**Crystals of space group P6_3/mmc and their calculated density of states near the Fermi level and Fermi velocity**

We calculated the density of states near the Fermi level and Fermi velocity of 9 crystals of space group P6_3/mmc using WC as implemented in FLEUR MaX-R8.1, and the results are collected in the following table. The crystal structures used in these calculations had previously been relaxed at the PBE level. Unlike the other columns, the mean atomic mass was obtained from the formula rather than from the calculations.

<table>
<tr><th>crystal</th><th>DOS within 0.2 eV of the Fermi level (states/eV per atom)</th><th>mean Fermi velocity (×10⁵ m/s)</th><th>mean atomic mass (u)</th></tr>
<tr><td>TaC</td><td>0.43</td><td>6.215</td><td>96.48</td></tr>
<tr><td>NbC</td><td>0.47</td><td>5.754</td><td>52.46</td></tr>
<tr><td>FeGe</td><td>1.07</td><td>2.711</td><td>64.24</td></tr>
<tr><td>Ag</td><td>0.28</td><td>13.528</td><td>107.87</td></tr>
<tr><td>NdO</td><td>5.82</td><td>0.336</td><td>80.12</td></tr>
<tr><td>AlC</td><td>0.56</td><td>5.053</td><td>19.50</td></tr>
<tr><td>PdSb</td><td>0.69</td><td>6.319</td><td>114.09</td></tr>
<tr><td>VC</td><td>0.69</td><td>3.680</td><td>31.48</td></tr>
<tr><td>Pd</td><td>2.25</td><td>2.257</td><td>106.42</td></tr>
</table>

A lower density of states near the Fermi level is mostly found in crystals whose Fermi velocity is higher. For PdSb and NbC the tendency does not hold. With 6.319 ×10⁵ m/s, the Fermi velocity of PdSb is higher than the 5.754 ×10⁵ m/s of NbC, yet its density of states near the Fermi level, 0.69 states/eV per atom, is higher than 0.47 states/eV per atom. The highest Fermi velocity in the table is found for Ag, at 13.528 ×10⁵ m/s, and the lowest for NdO, at 0.336 ×10⁵ m/s.